# Table of density and volume per atom for crystals that contain gallium

The table lists the density and volume per atom of 11 crystals that contain gallium, calculated with CHGNet 0.3.0 in the chgnet package.

| crystal | density (g/cm³) | volume per atom (Å³) |
|---|---|---|
| GaAl3N4 (P-43m) | 3.93 | 10.904 |
| Al2GaN3 (Cm) | 4.18 | 10.963 |
| LaGaO3 (R-3c) | 7.01 | 12.160 |
| GaP (rock salt) | 4.88 | 17.149 |
| Ga3AlN4 (Pm-3m) | 6.37 | 9.522 |
| AlGa2Ag3O6 (C2/m) | 6.67 | 12.164 |
| Al2GaIn5N8 (Cm) | 6.03 | 13.940 |
| ScGaN2 (R3m) | 4.49 | 13.208 |
| Y4Sc2GaInN8 (Cm) | 5.82 | 13.245 |
| NbGa2 (P6_222) | 7.77 | 16.549 |
| Ga2CuO4 (spinel) | 5.92 | 10.701 |

The highest density here belongs to NbGa2 (7.77 g/cm³), and the lowest to GaAl3N4 (3.93 g/cm³). The volume per atom shows no obvious dependence on the density across the table.

The relation used throughout is that density equals mean atomic mass divided by volume per atom. The conversion from u per Å³ to g/cm³ is a factor of 1.6605. Al2GaIn5N8 and Ga2CuO4 have almost the same density (6.03 g/cm³ and 5.92 g/cm³) but clearly different values of volume per atom (13.940 Å³ and 10.701 Å³). Whether each of these crystals can actually be made is not settled by such calculations. Some are known only on paper.